Calculated lattice parameter a and band gap of crystals of space group P-6m2 that contain iodine

The table lists lattice parameter a and band gap for 6 crystals of space group P-6m2 that contain iodine. All values were calculated with r2SCAN in GPAW.

```json
[
  {"crystal": "Sr2IBr3", "a (Å)": 5.286, "band gap (eV)": 3.598},
  {"crystal": "Cs3IBr2", "a (Å)": 5.109, "band gap (eV)": 4.271},
  {"crystal": "Sr2IBrCl2", "a (Å)": 5.016, "band gap (eV)": 3.495},
  {"crystal": "Sr2ICl3", "a (Å)": 5.014, "band gap (eV)": 3.503},
  {"crystal": "Na2IN", "a (Å)": 4.165, "band gap (eV)": 0.000},
  {"crystal": "Cd2AsI", "a (Å)": 4.161, "band gap (eV)": 0.000}
]
```

The 3 crystals that contain bromine have a mean band gap of 3.788 eV. The others have a mean of 1.168 eV. A larger band gap tends to go with a larger lattice parameter a. This is a tendency, not a strict rule. The tendency does not hold for Cs3IBr2 and Sr2IBr3. Here Cs3IBr2 has the larger band gap, 4.271 eV against 3.598 eV, but a smaller lattice parameter a, 5.109 Å against 5.286 Å.